**Summary: lattice parameter a, density of states near the Fermi level and Fermi velocity of crystals with the rock-salt structure**

For 14 crystals with the rock-salt structure I computed the lattice parameter a, density of states near the Fermi level and Fermi velocity with WC in SIESTA. The table gives the results.

```
crystal,a (Å),DOS within 0.2 eV of the Fermi level (states/eV per atom),mean Fermi velocity (×10⁵ m/s)
SnAs,5.77,0.315,15.0
GaTe,5.86,0.394,11.6
AlTe,5.84,0.436,10.0
InTe,6.19,0.463,10.0
LuS,5.32,0.396,9.9
NbN,4.40,0.444,8.8
HgTe,5.96,0.531,7.9
ScS,5.15,0.504,7.6
ZrAs,5.42,0.492,7.4
TaSi,5.11,0.577,6.6
ZrC,4.68,0.153,5.7
VN,4.09,0.835,4.4
NiO,4.14,0.683,3.4
CdO,4.71,0.235,2.3
```

Of all entries, InTe shows the largest lattice parameter a, at 6.19 Å, while the smallest lattice parameter a belongs to VN, at 4.09 Å. Crystals with a larger lattice parameter a mostly have a higher Fermi velocity as well. HgTe and SnAs go against this. HgTe has the larger lattice parameter a of the two (5.96 Å against 5.77 Å), but its Fermi velocity of 7.9 ×10⁵ m/s is lower than the 15.0 ×10⁵ m/s of SnAs. The mean lattice parameter a is 5.96 Å for the 4 crystals that contain tellurium and 4.88 Å for the remaining ones. The series AlTe 5.84 Å, GaTe 5.86 Å, InTe 6.19 Å changes a single element down its group, and the lattice parameter a rises step by step.